### Calculated values of outward shift of the neighbours, gap between filled and empty levels, defect formation energy and maximum shift of a host atom for point defects in crystals that contain magnesium

The table reports outward shift of the neighbours, gap between filled and empty levels, defect formation energy and maximum shift of a host atom for 8 point defects in crystals that contain magnesium. These values were not measured but calculated, with PBEsol in VASP 6.6.1.

| crystal | crystal structure | defect | mean outward shift of neighbours (Å) | gap between filled and empty levels (eV) | defect formation energy (eV) | max. shift of a host atom (Å) |
|---|---|---|---|---|---|---|
| MgZn2S3 | R3m | S vacancy (next to 4 Zn), cell of 23 atoms | -0.184 | 1.66 | 3.762 | 0.6 |
| MgCr2O4 | I4_1/amd | O vacancy, cell of 27 atoms | -0.068 | 0.84 | 5.138 | 0.1 |
| MgZn4O5 | R3m | O vacancy (site 4 of 5), cell of 29 atoms | -0.070 | 0.63 | 5.410 | 0.3 |
| Mg2Pb2Se3S | Cm | Se-on-S antisite (next to 2 Mg and 4 Pb), cell of 32 atoms | 0.059 | 0.59 | 0.136 | 0.1 |
| MgCdHgSe3 | P3m1 | Hg-on-Mg antisite, cell of 24 atoms | 0.078 | 0.08 | 2.068 | 0.1 |
| MgZnCdO3 | P3m1 | Cd vacancy, cell of 23 atoms | 0.093 | 0.00 | 3.634 | 0.1 |
| MgGeN2 | R3m | N vacancy (next to 3 Ge and 1 Mg), cell of 27 atoms | -0.007 | 0.00 | 2.701 | 0.1 |
| MgSiN2 | P3m1 | Si-on-Mg antisite, cell of 36 atoms | -0.205 | 0.00 | 1.483 | 0.3 |

Values of the outward shift of the neighbours range from -0.205 Å for the Si-on-Mg antisite in MgSiN2 to 0.093 Å for the Cd vacancy in MgZnCdO3. Crystals with a larger outward shift of the neighbours tend to have a smaller maximum shift of a host atom. The tendency does not hold for the S vacancy in MgZn2S3 and the Si-on-Mg antisite in MgSiN2. With an outward shift of the neighbours of -0.184 Å, the S vacancy in MgZn2S3 exceeds the Si-on-Mg antisite in MgSiN2 (-0.205 Å), but its maximum shift of a host atom, 0.6 Å, is larger than that of the Si-on-Mg antisite in MgSiN2, 0.3 Å.

The defects are treated as neutral, and their energies refer to atoms exchanged with the pure elements.